Ionisation energy and band gap of films with (110) faces

Calculations with WC in GPAW gave the ionisation energy and band gap of the 9 films with (110) faces listed here. Before these calculations, all structures had been relaxed using PBEsol.

| crystal | crystal structure | film | ionisation energy (eV) | band gap (eV) |
|---|---|---|---|---|
| NaCl(110) | rock salt | 9.9 Å | 6.20 | 4.3 |
| Zr3Hf2O10(110) | – | 7 Å, Hf at the surface | 6.10 | 3.3 |
| BN(110) | zinc blende | 10.2 Å | 6.54 | 2.4 |
| CdS(110) | zinc blende | 10.3 Å | 6.01 | 1.6 |
| TlI(110) | – | 15 Å, Tl at the surface | 5.38 | 1.4 |
| InP(110) | zinc blende | 14.5 Å | 5.17 | 1.0 |
| In2Tl3I5(110) | – | 15 Å, In at the surface | 5.05 | 0.9 |
| Pb2SeS(110) | P4/mmm | 9.0 Å | 4.34 | 0.6 |
| Zr3W2O10(110) | – | 7 Å, W at the surface | 5.02 | 0.2 |

The ionisation energy ranged from 4.34 eV for Pb2SeS(110) to 6.54 eV for BN(110). Crystals with a larger band gap tended to have a higher ionisation energy as well. Compared with BN(110), NaCl(110) had a larger band gap, 4.3 eV against 2.4 eV, but a lower ionisation energy, 6.20 eV against 6.54 eV, contrary to the tendency.